Table entries give the net spin moments per atom for 7 crystals of space group Imma. These values come from PBE calculations carried out in VASP. The structures were not relaxed at the level used here. They were relaxed beforehand with PBEsol. The mean atomic mass is not a calculated result. It follows directly from the chemical formula.

| crystal | mean atomic mass (u) | net moment per atom (μB) |
|---|---|---|
| YVO3 | 37.6 | 0.40 |
| LiVCuO4 | 26.5 | 0.14 |
| CoCu | 61.2 | 0.81 |
| LaVO3 | 47.6 | 0.40 |
| SrRuO3 | 47.3 | 0.38 |
| MnFe2Co | 56.4 | 2.00 |
| NiCuO4 | 31.0 | 0.14 |

The net spin moment per atom and the mean atomic mass tend to increase together. YVO3 and SrRuO3 run against this tendency. YVO3 has the larger net spin moment per atom (0.40 μB against 0.38 μB), yet its mean atomic mass is lower (37.6 u against 47.3 u).